**Table of volumes per atom, crystals that contain arsenic**

The table gives volumes per atom of 8 crystals that contain arsenic. These are calculated values, obtained with WC in SIESTA. The calculations do not give the mean atomic mass. The formula fixes it.

\begin{tabular}{lrrr}
\hline
crystal & structure & mean atomic mass (u) & volume per atom (Å³) \\
\hline
GaInBiAs & Pmm2 & 117 & 30.45 \\
AsTe2I & Pmma & 114 & 31.53 \\
BaAgAs & P6\_3/mmc & 107 & 27.04 \\
Ta2NbAsC2 & Pm & 92 & 14.27 \\
Ga6Sb5As & Cm & 92 & 28.07 \\
ZrAs & P6\_3/mmc & 83 & 20.08 \\
Al2Ga3InAs6 & Cm & 69 & 23.98 \\
Ga3AsN2 & P3m1 & 52 & 14.99 \\
\hline
\end{tabular}

AsTe2I has the largest volume per atom in the table, at 31.53 Å³. Ta2NbAsC2 has the smallest, at 14.27 Å³. Sorting by mean atomic mass roughly sorts by volume per atom too. A higher mean atomic mass mostly means a larger volume per atom. An exception: Ta2NbAsC2 has a higher mean atomic mass than Al2Ga3InAs6 (92 u, 69 u), but a smaller volume per atom (14.27 Å³, 23.98 Å³).